**Density of states near the Fermi level, substitution energy, change in volume per atom and distance to the site's neighbours in sulfur-doped crystals that contain carbon, calculated values**

Calculated data: density of states near the Fermi level, substitution energy, change in volume per atom and distance to the site's neighbours of 14 sulfur-doped crystals that contain carbon. Method: r2SCAN. Program: VASP.

```
crystal     crystal structure                     defect  DOS within 0.4 eV of the Fermi level (states/eV per atom)  substitution energy (eV)  change in volume (%)  mean distance to neighbours (Å)
Nb2PC                P6_3/mmc  S-doped, cell of 32 atoms                                                      0.351                    -0.188                 0.082                           2.6058
Zr2AlC               P6_3/mmc  S-doped, cell of 32 atoms                                                      0.370                    -0.825                 1.428                           2.4447
Zr3NbC4                  R-3m  S-doped, cell of 32 atoms                                                      0.229                    -0.816                 2.258                           2.4937
ZrHfCN                    R3m  S-doped, cell of 28 atoms                                                      0.232                     0.440                 2.710                           2.4922
Ta2WMoC4                 Amm2  S-doped, cell of 24 atoms                                                      0.419                    -1.102                 2.827                           2.3636
Hf2Ta2NbC5               C2/m  S-doped, cell of 30 atoms                                                      0.263                     0.641                 2.959                           2.4796
Zr3HfCN3                  R3m  S-doped, cell of 32 atoms                                                      0.255                     1.930                 3.018                           2.5066
Hf2Ti2CN3              P4/mmm  S-doped, cell of 32 atoms                                                      0.379                     0.475                 3.026                           2.4210
W2C                     P-31m  S-doped, cell of 27 atoms                                                      0.437                     2.242                 3.125                           2.3601
TaNb2CN2                 I4mm  S-doped, cell of 30 atoms                                                      0.354                     1.726                 3.215                           2.5023
Hf2TiCN2                 P3m1  S-doped, cell of 24 atoms                                                      0.296                     0.611                 3.407                           2.4113
Hf3CN2                   P2/m  S-doped, cell of 24 atoms                                                      0.256                     2.843                 3.791                           2.4563
Ta4W2CN5                   Pm  S-doped, cell of 24 atoms                                                      0.306                     2.969                 3.939                           2.3714
Ti8CN3                  P-4m2  S-doped, cell of 24 atoms                                                      0.507                     2.433                 4.458                           2.2567
```

There is a tendency here. Crystals with a larger distance to the site's neighbours usually have a lower density of states near the Fermi level. S-doped Nb2PC goes against this: its distance to the site's neighbours is larger than that of S-doped ZrHfCN (2.6058 Å against 2.4922 Å), yet its density of states near the Fermi level is higher (0.351 states/eV per atom against 0.232 states/eV per atom). S-doped TaNb2CN2 and S-doped Hf3CN2 do not follow the trend either. The distance to the site's neighbours of S-doped TaNb2CN2 (2.5023 Å) is larger than that of S-doped Hf3CN2 (2.4563 Å), but the density of states near the Fermi level of S-doped TaNb2CN2 (0.354 states/eV per atom) is higher than the density of states near the Fermi level of S-doped Hf3CN2 (0.256 states/eV per atom). Compare S-doped Zr3NbC4 with S-doped TaNb2CN2. Distance to the site's neighbours: 2.4937 Å and 2.5023 Å, nearly the same. Density of states near the Fermi level: 0.229 states/eV per atom and 0.354 states/eV per atom, clearly different. Split the table by whether the crystals contain hafnium. The 6 that do have a mean density of states near the Fermi level of 0.280 states/eV per atom. The others average 0.372 states/eV per atom. The energies listed assume neutral defects and the pure elements as the source and sink of atoms.